# Table of elastic constant C12 and density for crystals that contain antimony

The table lists the elastic constant C12 and density of 12 crystals that contain antimony, calculated with PET-OMAD-S in UPET 0.3.1. The column for mean atomic mass is derived from the formula alone.

| crystal | mean atomic mass (u) | C12 (GPa) | density (g/cm³) |
|---|---|---|---|
| GaPt6Sb (P4/mmm) | 170.25 | 184.5 | 18.211 |
| Pt6GeSb (I4mm) | 170.61 | 222.0 | 17.925 |
| IrSbTe (P2_13) | 147.19 | 68.9 | 11.110 |
| PdPtSbAs (P3m1) | 124.55 | 109.1 | 10.908 |
| GaAuPdSb (P3m1) | 123.72 | 94.8 | 10.545 |
| NbRuSb (half-Heusler) | 105.25 | 125.1 | 9.139 |
| In3Sb (Fm-3m) | 116.55 | 48.2 | 7.414 |
| Ga2In3Sb4N (R3m) | 98.50 | 40.1 | 5.853 |
| Ga2In2Sb3P (R3m) | 95.67 | 30.7 | 5.456 |
| Ga4SbAs2P (P-42m) | 72.68 | 43.7 | 5.162 |
| InAlSb2 (P3m1) | 96.33 | 33.2 | 5.044 |
| Mg2Sb (I4/mmm) | 56.79 | 22.0 | 4.077 |

In this table, density and elastic constant C12 tend to rise together. IrSbTe has a higher density than NbRuSb (11.110 g/cm³ against 9.139 g/cm³), yet its elastic constant C12 is lower: 68.9 GPa against 125.1 GPa.

The 3 crystals that contain platinum have a mean elastic constant C12 of 171.9 GPa, the others a mean of 56.3 GPa. The elastic constant C12 ranges from 22.0 GPa for Mg2Sb to 222.0 GPa for Pt6GeSb.